This table gives calculated values of the densities of states near the Fermi level for 12 crystals that contain aluminium. The calculations were carried out with r2SCAN+rVV10 in VASP. The atomic positions and cell shapes were optimized in advance with another method, rev-vdW-DF2. While the other quantities were calculated, the mean atomic mass is obtained simply from the formula.

```
crystal	DOS within 0.2 eV of the Fermi level (states/eV per atom)	mean atomic mass (u)
AlBP2 (Cmm2)	0.038	24.93
AlBAs2 (Cmm2)	0.059	46.91
AlGaSbN (R3m)	0.183	58.12
Al2TeSe2 (R3m)	0.187	67.90
Al4SnC2 (R3m)	0.211	35.81
Al4GeC2 (R3m)	0.223	29.23
AlBSb2 (C2/m)	0.253	70.33
Al2CuSnS5 (P3m1)	0.305	44.06
AlPd3Pb2I2 (Imm2)	0.320	126.81
AlPt3Pb2I2 (Imm2)	0.361	160.05
Al2SbI (P-6m2)	0.393	75.66
AlIr3Pb2I2 (Imm2)	0.464	158.98
```

The density of states near the Fermi level and the mean atomic mass tend to rise together: most crystals with a higher density of states near the Fermi level also have a higher mean atomic mass. Not every pair follows this rule. With 0.223 states/eV per atom against 0.059 states/eV per atom, Al4GeC2 has a higher density of states near the Fermi level than AlBAs2, but its mean atomic mass is lower: 29.23 u compared with 46.91 u. Another case that runs against the tendency involves Al2CuSnS5 and Al2TeSe2. The density of states near the Fermi level is higher for Al2CuSnS5, at 0.305 states/eV per atom, than for Al2TeSe2, at 0.187 states/eV per atom, whereas the mean atomic mass is lower for Al2CuSnS5 (44.06 u) than for Al2TeSe2 (67.90 u). The 4 crystals that contain iodine have a mean density of states near the Fermi level of 0.385 states/eV per atom, compared with 0.182 states/eV per atom for the others.